# Results on density of states near the Fermi level, distance to the site's neighbours and substitution energy for point defects in crystals that contain tellurium

Calculations with HSE06 in the unnamed plane-wave code have now been completed for 7 point defects in crystals that contain tellurium, and the table presents the resulting density of states near the Fermi level, distance to the site's neighbours and substitution energy.

| crystal | crystal structure | defect | DOS within 0.4 eV of the Fermi level (states/eV per atom) | mean distance to neighbours (Å) | substitution energy (eV) |
|---|---|---|---|---|---|
| La4InTe3 | I4/mmm | Ga-doped, cell of 32 atoms | 0.334 | 3.15 | −0.2 |
| Ta5Te2 | – | Nb-doped, sheet, cell of 28 atoms | 0.478 | 3.07 | 0.0 |
| GeSn2Te4 | P-1 | Sb-doped, cell of 35 atoms | 0.311 | 3.06 | 0.3 |
| InTe | rock salt | Ge-doped, cell of 32 atoms | 0.384 | 3.03 | 0.7 |
| ScInTe2 | R3m | Sb-doped, cell of 28 atoms | 0.100 | 2.96 | 1.4 |
| Hf5Te4 | I4/m | Cl-doped, cell of 27 atoms | 0.403 | 2.80 | 0.9 |
| PdTe | NiAs type | P-doped, cell of 32 atoms | 0.397 | 2.51 | 0.7 |

In general, the larger the distance to the site's neighbours, the lower the substitution energy, with some exceptions. The comparison of Sb-doped ScInTe2 with P-doped PdTe runs against this tendency. Although the distance to the site's neighbours of Sb-doped ScInTe2 is larger, at 2.96 Å compared with 2.51 Å, its substitution energy of 1.4 eV is higher than the 0.7 eV of P-doped PdTe. The 3 crystals that contain indium have a mean distance to the site's neighbours of 3.05 Å, compared with 2.86 Å for the others. The distance to the site's neighbours ranges from 2.51 Å for P-doped PdTe to 3.15 Å for Ga-doped La4InTe3.